# The elastic constant C13 and shear modulus of crystals that contain aluminium

The following table gives the calculated elastic constant C13 and shear modulus of 8 crystals that contain aluminium. The calculations were carried out with PET-OMAD-S in UPET.

```
crystal              C13 (GPa)  shear modulus (GPa)
Li3Al2 (R-3m)              4.2                   32
LuAl2InAs4 (P4/mmm)       37.2                   27
AlGa2AsP2 (P3m1)          38.1                   41
Al8SbAsP6 (R3m)           42.4                   36
AlGaBP3 (P3m1)            54.4                   54
AlBPN (R3m)               65.2                  101
Ti4AlInN2 (P-6m2)         84.7                   93
AlIn3N4 (P3m1)            94.9                   56
```

The elastic constant C13 and the shear modulus are broadly related in the same sense, a higher elastic constant C13 usually going with a higher shear modulus. Comparison of AlIn3N4 with AlBPN shows a departure from this pattern. The elastic constant C13 of AlIn3N4 is higher (94.9 GPa compared with 65.2 GPa), whereas its shear modulus is lower (56 GPa compared with 101 GPa). Of the crystals listed, 3 contain nitrogen. Their mean shear modulus is 83 GPa, against 38 GPa for the others. Of all entries, the shear modulus of AlBPN is the highest, with 101 GPa. The shear modulus of LuAl2InAs4 is the lowest, with 27 GPa.

Not all of the crystals considered here are necessarily accessible in practice. Calculations of this kind do not decide that question, and some of the crystals exist only on paper.